Using GPAW with PBE, we calculated the density of states near the Fermi level, maximum atomic spin moment and work function of 6 films with (100) faces, and the results are collected in the table.

```
crystal,crystal structure,film,DOS within 0.2 eV of the Fermi level (states/eV per atom),max. spin moment of an atom (μB),work function (eV)
KMnP(100),P4/nmm,9.5 Å,0.593,2.738,2.856
BaMnCoAs2(100),I-4m2,4.0 Å,0.743,3.368,3.967
Ni5Ag2(100),C2/m,5.1 Å,1.201,0.747,4.569
CrMoO4(100),Cmmm,9.7 Å,0.478,2.621,5.462
Na2GaFe2As(100),–,"8 Å, Ga at the surface",0.749,2.297,3.322
AlCo3Ni2Ir2(100),–,"10 Å, Al at the surface",1.313,1.774,4.566
```

Sorting by density of states near the Fermi level shows a tendency: the higher the density of states near the Fermi level, the smaller the maximum atomic spin moment, with some departures. BaMnCoAs2(100) and CrMoO4(100) run against this tendency: BaMnCoAs2(100) has the higher density of states near the Fermi level of the two (0.743 states/eV per atom against 0.478 states/eV per atom), yet its maximum atomic spin moment is larger (3.368 μB against 2.621 μB). Values of maximum atomic spin moment range from 0.747 μB for Ni5Ag2(100) up to 3.368 μB for BaMnCoAs2(100). For BaMnCoAs2(100) and Na2GaFe2As(100), the density of states near the Fermi level hardly differs (0.743 states/eV per atom against 0.749 states/eV per atom), while the maximum atomic spin moment does (3.368 μB against 2.297 μB).